**Crystals of three elements: density, formation energy and mean nearest-neighbour distance**

Calculations with PBEsol in GPAW 26.7.0 gave the density, formation energy and mean nearest-neighbour distance of the 10 crystals of three elements listed here. The mean atomic mass followed from the formula and was not part of the calculated results.

```json
[
  {"crystal": "Al6Cu2Ru", "structure": "Cmcm", "density (g/cm³)": 4.449, "formation energy (eV/atom)": -0.2086, "mean nearest-neighbour distance (Å)": 2.500, "mean atomic mass (u)": 43},
  {"crystal": "Mg4CuAs3", "structure": "P-6m2", "density (g/cm³)": 3.802, "formation energy (eV/atom)": -0.2225, "mean nearest-neighbour distance (Å)": 2.644, "mean atomic mass (u)": 48},
  {"crystal": "Ge3SnSe4", "structure": "Pm", "density (g/cm³)": 5.889, "formation energy (eV/atom)": -0.2902, "mean nearest-neighbour distance (Å)": 2.696, "mean atomic mass (u)": 82},
  {"crystal": "LaMn4Al8", "structure": "I4/mmm", "density (g/cm³)": 4.741, "formation energy (eV/atom)": -0.2946, "mean nearest-neighbour distance (Å)": 2.636, "mean atomic mass (u)": 44},
  {"crystal": "CaHg2Bi2", "structure": "P-3m1", "density (g/cm³)": 9.561, "formation energy (eV/atom)": -0.3004, "mean nearest-neighbour distance (Å)": 3.001, "mean atomic mass (u)": 172},
  {"crystal": "La2Ag3Pt3", "structure": "Amm2", "density (g/cm³)": 12.000, "formation energy (eV/atom)": -0.5074, "mean nearest-neighbour distance (Å)": 2.847, "mean atomic mass (u)": 148},
  {"crystal": "Al8AsP7", "structure": "Pmm2", "density (g/cm³)": 2.531, "formation energy (eV/atom)": -0.5561, "mean nearest-neighbour distance (Å)": 2.375, "mean atomic mass (u)": 32},
  {"crystal": "Sr4As2O", "structure": "I4/mmm", "density (g/cm³)": 4.559, "formation energy (eV/atom)": -1.6331, "mean nearest-neighbour distance (Å)": 2.719, "mean atomic mass (u)": 74},
  {"crystal": "Si3SnO8", "structure": "P2/m", "density (g/cm³)": 5.132, "formation energy (eV/atom)": -2.3805, "mean nearest-neighbour distance (Å)": 1.818, "mean atomic mass (u)": 28},
  {"crystal": "Mg3WO6", "structure": "R-3", "density (g/cm³)": 5.360, "formation energy (eV/atom)": -2.5698, "mean nearest-neighbour distance (Å)": 1.947, "mean atomic mass (u)": 35}
]
```

At 3.001 Å, CaHg2Bi2 showed the largest mean nearest-neighbour distance of the table. Si3SnO8 showed the smallest mean nearest-neighbour distance, at 1.818 Å. Crystals with a larger mean nearest-neighbour distance mostly had a higher mean atomic mass as well. Al8AsP7 and Mg3WO6 did not follow this tendency. Al8AsP7 had the larger mean nearest-neighbour distance of the two (2.375 Å against 1.947 Å), but its mean atomic mass of 32 u was lower than the 35 u of Mg3WO6.